Here you find calculated elastic constant C12, elastic constant C44, Young's modulus and transverse speed of sound for 6 crystals that contain mercury. The method is Stillinger-Weber, and the program is LAMMPS 22 Jul 2025.

| crystal | structure | C12 (GPa) | C44 (GPa) | Young's modulus (GPa) | transverse speed of sound (km/s) |
|---|---|---|---|---|---|
| Zn2CdHgSe4 | R3m | 44.79 | 20.6 | 68.38 | 2.04 |
| Zn5HgS6 | P3m1 | 59.38 | 20.9 | 62.26 | 2.17 |
| HgSe | zinc blende | 42.16 | 22.8 | 50.32 | 1.51 |
| Hg5TeSe2S2 | I-4m2 | 37.38 | 23.2 | 49.31 | 1.51 |
| Hg6TeSe3S2 | P3m1 | 42.08 | 17.3 | 49.22 | 1.50 |
| ZnHg5Te6 | P31m | 34.74 | 13.8 | 41.20 | 1.41 |

Compare the elastic constant C12 and transverse speed of sound columns. Mostly, where the elastic constant C12 is higher, the transverse speed of sound is higher too. Compare Hg6TeSe3S2 (elastic constant C12 42.08 GPa, transverse speed of sound 1.50 km/s) with Hg5TeSe2S2 (elastic constant C12 37.38 GPa, transverse speed of sound 1.51 km/s). Hg6TeSe3S2 has the higher elastic constant C12, yet the lower transverse speed of sound. Zn5HgS6 has the highest elastic constant C12 in the table, with 59.38 GPa. ZnHg5Te6 has the lowest elastic constant C12, with 34.74 GPa. Take the 3 crystals that contain tellurium. On average, their elastic constant C12 is 38.07 GPa. The other crystals average 48.78 GPa.